**Maximum gap near the Fermi level and maximum atomic spin moment across point defects in crystals that contain sodium**

Here 7 point defects in crystals that contain sodium appear with their maximum gap near the Fermi level and maximum atomic spin moment, each computed with mBJ using VASP. A relaxation with r2SCAN provides the crystal structures used here.

```
crystal   crystal structure                                     defect  max. gap near the Fermi level (eV)  max. spin moment of an atom (μB)
NaAlI4                 Pnma  I vacancy (site 1 of 3), cell of 23 atoms                               2.790                             0.193
Na3AsSe3                R3c                 Sn-doped, cell of 28 atoms                               1.204                             0.319
KNa3I4                Pm-3m                 Te-doped, cell of 32 atoms                               4.379                             0.465
NaO                   P-62m                  P-doped, cell of 36 atoms                               3.111                             0.366
Na3Sb              P6_3/mmc               Sb vacancy, cell of 23 atoms                               0.805                             0.019
NaH               rock salt               Na vacancy, cell of 53 atoms                               6.446                             0.067
Na4FeO4                 P-1                                   6.25% Mg                               1.499                             3.992
```

The table reveals no clear link between the maximum atomic spin moment and the maximum gap near the Fermi level. The Sb vacancy in Na3Sb shows the smallest maximum gap near the Fermi level, 0.805 eV, and the Na vacancy in NaH the largest, 6.446 eV.